## Maximum atomic spin moment, volume per atom and formation energy for a set of crystals that contain phosphorus

Calculations with PBE in VASP have given us the maximum atomic spin moment, volume per atom and formation energy of 8 crystals that contain phosphorus, which are set out in the table below.

| crystal | max. spin moment of an atom (μB) | volume per atom (Å³) | formation energy (eV/atom) |
|---|---|---|---|
| Ba3VP3 (P2_1/c) | 0.25 | 29.55 | −0.91 |
| BaNiP (P2_13) | 0.00 | 21.42 | −0.83 |
| Ba2Fe2CuP4 (Ibam) | 1.46 | 21.26 | −0.70 |
| Y2MnP3 (P6_3/mmc) | 0.00 | 18.23 | −0.84 |
| Zr4Co3As6P2 (P-4m2) | 0.76 | 16.77 | −0.78 |
| Ta4NiP (P4/mcc) | 0.00 | 15.66 | −0.47 |
| Co4SiP8 (I4_1/a) | 0.00 | 14.16 | −0.24 |
| Lu2Ni12AsP6 (Pm) | 0.00 | 12.39 | −0.74 |

The formation energy ranges from −0.91 eV/atom for Ba3VP3 up to −0.24 eV/atom for Co4SiP8. On the whole, crystals with a larger volume per atom tend to have a lower formation energy, although the trend is not without exceptions. The comparison between Ba2Fe2CuP4 and Zr4Co3As6P2 runs the other way. Although the volume per atom of Ba2Fe2CuP4 is larger, at 21.26 Å³ against 16.77 Å³, its formation energy is higher, at −0.70 eV/atom against −0.78 eV/atom. For the rest of the table the mean formation energy is −0.61 eV/atom, whereas for the 3 crystals that contain barium it is −0.81 eV/atom. Since PBE typically overestimates volumes slightly, the densities it gives are slightly lower than measured.